### Results for crystals of two elements: band gaps

The table below lists the band gaps of 12 crystals of two elements, which I calculated with PBE+D3 in Quantum ESPRESSO 7.5. These values rest on structures that had already been relaxed, using PBE+D3(BJ) rather than the present method. The mean atomic mass in the table is not a result of the calculations. It follows directly from the formula.

```json
[
  {"crystal": "Cu3Bi2 (P-3m1)", "mean atomic mass (u)": 121.7, "band gap (eV)": 0.000},
  {"crystal": "CuCl2 (P4/mmm)", "mean atomic mass (u)": 44.8, "band gap (eV)": 0.000},
  {"crystal": "In2Se3 (P-3m1)", "mean atomic mass (u)": 93.3, "band gap (eV)": 0.000},
  {"crystal": "AgF2 (Pbca)", "mean atomic mass (u)": 48.6, "band gap (eV)": 0.000},
  {"crystal": "InTe (R3m)", "mean atomic mass (u)": 121.2, "band gap (eV)": 0.245},
  {"crystal": "AuBr (I4_1/amd)", "mean atomic mass (u)": 138.4, "band gap (eV)": 1.740},
  {"crystal": "SbI3 (R-3)", "mean atomic mass (u)": 125.6, "band gap (eV)": 1.997},
  {"crystal": "BiI3 (R-3)", "mean atomic mass (u)": 147.4, "band gap (eV)": 2.356},
  {"crystal": "CdCl2 (P-4m2)", "mean atomic mass (u)": 61.1, "band gap (eV)": 2.967},
  {"crystal": "TeO2 (Pmc2_1)", "mean atomic mass (u)": 53.2, "band gap (eV)": 3.138},
  {"crystal": "SeO2 (Pmc2_1)", "mean atomic mass (u)": 37.0, "band gap (eV)": 3.498},
  {"crystal": "CdCl2 (CdI2 type)", "mean atomic mass (u)": 61.1, "band gap (eV)": 3.525}
]
```

In this set, the mean atomic mass and the band gap appear to vary independently of each other.

With PBE+D3, calculated band gaps tend to come out smaller than measured ones.